I've put the density of states near the Fermi level and formation energy of 9 crystals of space group Pmn2_1 that contain antimony into the table below. The figures come from PBEsol calculations run in GPAW. The mean atomic mass follows from the formula alone and needs no calculation of this kind.

| crystal | DOS within 0.2 eV of the Fermi level (states/eV per atom) | formation energy (eV/atom) | mean atomic mass (u) |
|---|---|---|---|
| GaFe2Sb | 0.632 | −0.01 | 75.79 |
| GaAu2Sb | 0.388 | −0.12 | 146.36 |
| InNi2Sb | 0.380 | −0.20 | 88.49 |
| CuSbS2 | 0.110 | −0.22 | 62.36 |
| InPt2Sb | 0.281 | −0.44 | 156.69 |
| GaPd2Sb | 0.289 | −0.55 | 101.08 |
| GaPt2Sb | 0.257 | −0.53 | 145.41 |
| GaCoAgSb | 0.396 | 0.00 | 89.57 |
| GaNi2Sb | 0.312 | −0.30 | 77.22 |

The table suggests that the density of states near the Fermi level tends to be higher in crystals whose formation energy is higher, at least as a rule. The trend breaks down for CuSbS2 and GaPd2Sb. Although CuSbS2 has the higher formation energy of the two (−0.22 eV/atom and −0.55 eV/atom), its density of states near the Fermi level is lower than that of GaPd2Sb (0.110 states/eV per atom and 0.289 states/eV per atom).